Computed elastic constant C12 and elastic constant C44 for a set of crystals with the antifluorite structure

For 6 crystals with the antifluorite structure, the elastic constant C12 and elastic constant C44 were calculated with PET-OMat-S+D3(BJ) using UPET 0.3.1. The results are given in the table below. The values of mean atomic mass were taken from the formulas and were not part of the computed results.

| crystal | C12 (GPa) | C44 (GPa) | mean atomic mass (u) |
|---|---|---|---|
| Cu2S | 115.52 | 34.12 | 53 |
| Ag2S | 96.86 | 1.89 | 83 |
| Li2S | 24.00 | 37.99 | 15 |
| Na2S | 23.47 | 17.51 | 26 |
| K2Se | 14.92 | 5.81 | 52 |
| K2S | 13.85 | 7.67 | 37 |

A tendency was seen for the mean atomic mass to be lower in crystals with a higher elastic constant C44. An exception was Cu2S, whose elastic constant C44 of 34.12 GPa exceeded the 7.67 GPa of K2S, while its mean atomic mass of 53 u was higher than the 37 u of K2S.